Calculated density of states near the Fermi level, change in volume per atom and distance to the site's neighbours of point defects in crystals that contain lanthanum

Calculated with PBEsol in VASP 6.6.1, the density of states near the Fermi level, change in volume per atom and distance to the site's neighbours of 9 point defects in crystals that contain lanthanum are collected in the table below.

| crystal | crystal structure | defect | DOS within 0.4 eV of the Fermi level (states/eV per atom) | change in volume (%) | mean distance to neighbours (Å) |
|---|---|---|---|---|---|
| LaRhGe3 | I4mm | Sn-doped, cell of 25 atoms | 0.32 | 1.77 | 2.677 |
| LaAl2Ge2 | P-3m1 | Zn-doped, cell of 30 atoms | 0.35 | -0.25 | 2.563 |
| LaIn5Ir | P4/mmm | Ag-doped, cell of 28 atoms | 0.41 | 1.35 | 2.838 |
| LaCu5 | P6/mmm | 6.67% Au | 0.60 | 2.27 | 2.634 |
| LaCuSi | P6_3/mmc | Pb-doped, cell of 24 atoms | 0.61 | 2.67 | 2.629 |
| La3InC | Pm-3m | 25% S | 0.66 | 4.65 | 2.777 |
| LaTe | rock salt | I-doped, cell of 32 atoms | 0.68 | -0.07 | 3.233 |
| La2InRu6Si3 | Pmm2 | Lu-doped, cell of 24 atoms | 0.85 | -1.60 | 3.432 |
| La | hcp | 6.25% Y, +0.8% biaxial strain in the (0001) plane | 1.74 | 0.11 | 3.673 |

Where the density of states near the Fermi level is higher, the distance to the site's neighbours is usually larger too. An exception is Pb-doped LaCuSi against Sn-doped LaRhGe3: Pb-doped LaCuSi has the higher density of states near the Fermi level of the two (0.61 states/eV per atom against 0.32 states/eV per atom), yet its distance to the site's neighbours of 2.629 Å is smaller than that of Sn-doped LaRhGe3 (2.677 Å). The highest density of states near the Fermi level in the table belongs to La with 6.25% Y (1.74 states/eV per atom), the lowest to Sn-doped LaRhGe3 (0.32 states/eV per atom).